## Computed density and lattice parameter a for crystals with the antifluorite structure

This table brings together 9 crystals with the antifluorite structure and reports their density and lattice parameter a, which we compute with revTPSS in VASP 6.6.1. Unlike the other columns, the mean atomic mass needs no calculation, since the formula fixes it.

| crystal | mean atomic mass (u) | density (g/cm³) | a (Å) |
|---|---|---|---|
| In2Au | 142.2 | 10.1 | 6.54 |
| Ga2Au | 112.1 | 9.9 | 6.08 |
| Cd2Ge | 99.1 | 7.4 | 6.43 |
| Al2Au | 83.6 | 7.7 | 6.00 |
| Rb2Se | 83.3 | 3.1 | 8.10 |
| Al2W | 79.3 | 7.1 | 6.05 |
| K2Te | 68.6 | 2.4 | 8.24 |
| Mg2Sn | 55.8 | 3.6 | 6.78 |
| Ca2Ge | 50.9 | 2.8 | 7.11 |

- Of all entries, K2Te shows the largest lattice parameter a (8.24 Å), while Al2Au shows the smallest (6.00 Å).
- The table shows a tendency for the density to decrease as the lattice parameter a increases.
- In2Au and Al2W run against this trend: In2Au has the larger lattice parameter a (6.54 Å against 6.05 Å), yet its density is higher, 10.1 g/cm³ against 7.1 g/cm³.
- Down one group of the periodic table, with only one element changing, the lattice parameter a rises at each step: Al2Au 6.00 Å, Ga2Au 6.08 Å, In2Au 6.54 Å.
- Averaged over the 3 crystals that contain gold, the lattice parameter a comes to 6.21 Å, compared with 7.12 Å for the rest.